# Computed product of resistivity and mean free path and maximum zone-centre phonon frequency without LO shift for crystals of space group C2

Calculated with PBEsol in the unnamed plane-wave code, the product of resistivity and mean free path and maximum zone-centre phonon frequency without LO shift of 6 crystals of space group C2 are summarized in the following table.

```
crystal    resistivity × mean free path (×10⁻¹⁶ Ω m²)  max. phonon at Γ, no LO shift (cm⁻¹)
In5Sn                                           8.121                                   117
Ag5Sn                                          12.509                                   167
HfTiSi3Ge                                      12.544                                   389
ZrTiSi3Ge                                      12.758                                   400
TiTaSi3Ge                                      20.512                                   403
TiNbSi3Ge                                      20.713                                   402
```

A higher maximum zone-centre phonon frequency without LO shift is, for most entries, accompanied by a larger product of resistivity and mean free path. For TiTaSi3Ge and TiNbSi3Ge, the trend does not hold: the maximum zone-centre phonon frequency without LO shift is 403 cm⁻¹ for TiTaSi3Ge and 402 cm⁻¹ for TiNbSi3Ge, whereas the product of resistivity and mean free path is 20.512 ×10⁻¹⁶ Ω m² and 20.713 ×10⁻¹⁶ Ω m², respectively, so the product of resistivity and mean free path of TiTaSi3Ge is smaller. The maximum zone-centre phonon frequency without LO shift hardly distinguishes ZrTiSi3Ge (400 cm⁻¹) from TiTaSi3Ge (403 cm⁻¹), but the product of resistivity and mean free path does, at 12.758 ×10⁻¹⁶ Ω m² and 20.512 ×10⁻¹⁶ Ω m².